Here we turn to 12 crystals that contain hafnium, whose formation energy and mean nearest-neighbour distance were calculated with r2SCAN. All calculations were made in VASP, and the table below sets out the results.

```
crystal               formation energy (eV/atom)  mean nearest-neighbour distance (Å)
Hf3NbO8 (Pm-3m)                            -3.51                               2.1720
ZrHf2GeO8 (C2/m)                           -3.30                               1.9740
LaHfNO2 (I2_12_12_1)                       -3.21                               2.1695
HfTiSi2O8 (P2)                             -3.13                               1.8083
Hf2O (CdI2 type)                           -1.92                               2.2984
ZrHf4NbN6 (P3m1)                           -1.86                               2.2363
HfTiS4 (P2_1/m)                            -1.55                               2.4835
HfPdSi (Pnma)                              -0.99                               2.5613
ZrHfPdSi (Pm)                              -0.69                               2.6388
ZrHf3Al12 (Amm2)                           -0.46                               2.8142
Hf2Ni (I4/mcm)                             -0.33                               2.6784
Hf5Ge2SnC2 (R3m)                           -0.13                               2.3729
```

The mean nearest-neighbour distance tends to follow the formation energy. Crystals whose formation energy is higher mostly show a larger mean nearest-neighbour distance, though not in every case. Exceptions exist, and HfTiSi2O8 and Hf3NbO8 provide one. Although HfTiSi2O8 has the higher formation energy of the two, -3.13 eV/atom against -3.51 eV/atom, its mean nearest-neighbour distance of 1.8083 Å is smaller than that of Hf3NbO8, 2.1720 Å. The comparison of Hf5Ge2SnC2 with ZrHfPdSi likewise runs against the trend. The formation energy of Hf5Ge2SnC2 is higher (-0.13 eV/atom versus -0.69 eV/atom), but its mean nearest-neighbour distance of 2.3729 Å is smaller than the 2.6388 Å of ZrHfPdSi. The formation energy spans a range from -3.51 eV/atom for Hf3NbO8 up to -0.13 eV/atom for Hf5Ge2SnC2.